# Effective hole mass, mean nearest-neighbour distance and effective electron mass of single layers that contain selenium

Each row of the table is one of 7 single layers that contain selenium. The columns give the effective hole mass, mean nearest-neighbour distance and effective electron mass. These are results of PBEsol calculations in CP2K.

```
crystal   hole mass (mₑ)  mean nearest-neighbour distance (Å)  electron mass (mₑ)
Mo3Se2S4            0.61                                2.425               0.503
PtSnSeS3            0.46                                2.450               0.619
GaSe                3.27                                2.456               0.146
PtSe2               3.52                                2.515               0.282
WTeSe               0.43                                2.611               0.314
InSe                0.63                                2.663               0.305
BiSbSe3             0.74                                2.842               0.114
```

No crystal in the table has an effective electron mass above that of PtSnSeS3, which is 0.619 mₑ. No crystal has one below that of BiSbSe3, which is 0.114 mₑ. Compare the effective hole mass with the effective electron mass. Where the effective hole mass is larger, the effective electron mass tends to be smaller. Not every pair follows the trend. For PtSe2, the effective hole mass is 3.52 mₑ and the effective electron mass is 0.282 mₑ. For BiSbSe3, they are 0.74 mₑ and 0.114 mₑ. So PtSe2 has the larger effective hole mass but the larger effective electron mass.